Computed Poisson's ratio, longitudinal speed of sound and mean nearest-neighbour distance of crystals of the Cu3Au type

Here we have 11 crystals of the Cu3Au type, and the table gives their Poisson's ratio, longitudinal speed of sound and mean nearest-neighbour distance as we calculate them with PBEsol in VASP 6.6.1.

| crystal | Poisson's ratio | longitudinal speed of sound (km/s) | mean nearest-neighbour distance (Å) |
|---|---|---|---|
| Mn3Sb | 0.27 | 6.1 | 2.658 |
| CuRu3 | 0.32 | 6.1 | 2.641 |
| PdRh3 | 0.29 | 5.9 | 2.689 |
| Co3Pt | 0.29 | 5.4 | 2.549 |
| Sc3Zn | 0.25 | 5.3 | 3.065 |
| Zr3Ga | 0.28 | 5.1 | 3.038 |
| Ti3Ag | 0.43 | 4.9 | 2.851 |
| ScPt3 | 0.29 | 4.7 | 2.795 |
| NiAu3 | 0.42 | 3.6 | 2.792 |
| La3In | 0.29 | 3.2 | 3.514 |
| ThPb3 | 0.34 | 2.8 | 3.421 |

La3In has the largest mean nearest-neighbour distance in the table, 3.514 Å, and Co3Pt has the smallest, 2.549 Å. If we compare any two crystals, the one with the higher longitudinal speed of sound most often has the smaller mean nearest-neighbour distance. One exception shows up with Sc3Zn and NiAu3: Sc3Zn has the higher longitudinal speed of sound (5.3 km/s against 3.6 km/s), and still its mean nearest-neighbour distance is larger, 3.065 Å against 2.792 Å. With 5.4 km/s for Co3Pt and 5.3 km/s for Sc3Zn, the longitudinal speed of sound barely differs, yet we get 2.549 Å and 3.065 Å for the mean nearest-neighbour distance.